This table holds calculated maximum atomic spin moments for 10 crystals that contain oxygen. The calculations used r2SCAN and were run in VASP. The geometries come from a prior relaxation carried out with PBE+U. The mean atomic mass in the table is not a result of the calculations. It follows from the formula of each crystal.

```
crystal      structure  mean atomic mass (u)  max. spin moment of an atom (μB)
NaV6CuO12           P2                    29                               1.7
Li3Fe4CoO8         P-1                    27                               4.0
LiMn3Fe4O12       Im-3                    29                               3.9
MnFe2Co2O8      C222_1                    32                               4.1
CrTl3O3          I-43m                   102                               2.7
Ta2CdCoO7         Ima2                    59                               2.7
Mn2PbSb3O8        Ama2                    58                               4.5
BaV2Fe2O9       Cmc2_1                    35                               4.0
Sr2GaNiO5         Ima2                    43                               1.2
Li4TiCrO6           C2                    19                               2.0
```

In this set, Mn2PbSb3O8 has the largest maximum atomic spin moment and Sr2GaNiO5 the smallest maximum atomic spin moment, with values of 4.5 μB and 1.2 μB. In this table, the maximum atomic spin moment and the mean atomic mass show no clear relation. Crystals that contain manganese (3 of them) average 4.2 μB in maximum atomic spin moment, while the others average 2.6 μB.